# Crystals that contain arsenic: calculated minimum direct gaps

Calculations with PBEsol in GPAW 26.7.0 provided the minimum direct gaps of the 12 crystals that contain arsenic listed here. Before these calculations, all structures had been relaxed with r2SCAN. The mean atomic mass is not a calculated result but follows directly from the formula.

| crystal | mean atomic mass (u) | minimum direct gap (eV) |
|---|---|---|
| Al2GaAsP2 (I-4m2) | 43 | 1.67 |
| Ag3AsS3 (R3c) | 71 | 1.49 |
| GaAlAs2 (Pmn2_1) | 62 | 1.16 |
| AlGa2As2P (P3m1) | 58 | 1.06 |
| Ga3As2P (I-4m2) | 65 | 0.87 |
| Al3SbAsP (P3m1) | 51 | 0.65 |
| Sc3Al3Ga2As8 (Cmm2) | 60 | 0.62 |
| PdPtAs4 (P-1) | 100 | 0.57 |
| GaAs (zinc blende) | 72 | 0.46 |
| Ca2Mg4Bi3As (P3m1) | 88 | 0.36 |
| AlGaIn2As4 (Cm) | 78 | 0.19 |
| ZnGeAs2 (I-42d) | 72 | 0.15 |

Among these crystals, the minimum direct gap is largest for Al2GaAsP2, at 1.67 eV, and smallest for ZnGeAs2, at 0.15 eV. As a tendency, the minimum direct gap is smaller for the crystals with a higher mean atomic mass.

Ag3AsS3 does not follow this tendency: its mean atomic mass is higher than that of Al3SbAsP (71 u compared with 51 u), yet its minimum direct gap is larger (1.49 eV compared with 0.65 eV). A mean minimum direct gap of 1.06 eV is found for the 4 crystals that contain phosphorus, against 0.62 eV for the remaining ones.